This table shows the formation energy, mean nearest-neighbour distance and Fermi velocity of 10 crystals of three elements. None of the values is measured: all were calculated in GPAW with PBE.

```json
[
  {"crystal": "BaPtO2 (R-3m)", "formation energy (eV/atom)": -1.360, "mean nearest-neighbour distance (Å)": 2.0703, "mean Fermi velocity (×10⁵ m/s)": 1.22},
  {"crystal": "MnCdO2 (R-3m)", "formation energy (eV/atom)": -1.073, "mean nearest-neighbour distance (Å)": 2.2742, "mean Fermi velocity (×10⁵ m/s)": 2.37},
  {"crystal": "Co2NiIr (P3m1)", "formation energy (eV/atom)": 0.059, "mean nearest-neighbour distance (Å)": 2.5027, "mean Fermi velocity (×10⁵ m/s)": 2.61},
  {"crystal": "TaCoMo (P3m1)", "formation energy (eV/atom)": 0.156, "mean nearest-neighbour distance (Å)": 2.6730, "mean Fermi velocity (×10⁵ m/s)": 3.24},
  {"crystal": "MgRuSb2 (R3m)", "formation energy (eV/atom)": 0.262, "mean nearest-neighbour distance (Å)": 2.6782, "mean Fermi velocity (×10⁵ m/s)": 4.03},
  {"crystal": "GaIr2Pb (P-6m2)", "formation energy (eV/atom)": 0.081, "mean nearest-neighbour distance (Å)": 2.6391, "mean Fermi velocity (×10⁵ m/s)": 4.09},
  {"crystal": "TiWC2 (P-4m2)", "formation energy (eV/atom)": 0.021, "mean nearest-neighbour distance (Å)": 2.0243, "mean Fermi velocity (×10⁵ m/s)": 4.71},
  {"crystal": "Li2CuAs (Heusler)", "formation energy (eV/atom)": -0.336, "mean nearest-neighbour distance (Å)": 2.6198, "mean Fermi velocity (×10⁵ m/s)": 5.55},
  {"crystal": "AlFeCo2 (Heusler)", "formation energy (eV/atom)": -0.356, "mean nearest-neighbour distance (Å)": 2.4729, "mean Fermi velocity (×10⁵ m/s)": 6.38},
  {"crystal": "PtIrSi (half-Heusler)", "formation energy (eV/atom)": -0.632, "mean nearest-neighbour distance (Å)": 2.4614, "mean Fermi velocity (×10⁵ m/s)": 9.98}
]
```

- Crystals with a larger mean nearest-neighbour distance tend to have a higher formation energy as well.
- An exception is PtIrSi. Its mean nearest-neighbour distance (2.4614 Å) is larger than that of TiWC2 (2.0243 Å), while its formation energy (-0.632 eV/atom) is lower than that of TiWC2 (0.021 eV/atom).
- Among the crystals in the table, MgRuSb2 has the largest mean nearest-neighbour distance (2.6782 Å), and TiWC2 has the smallest mean nearest-neighbour distance (2.0243 Å).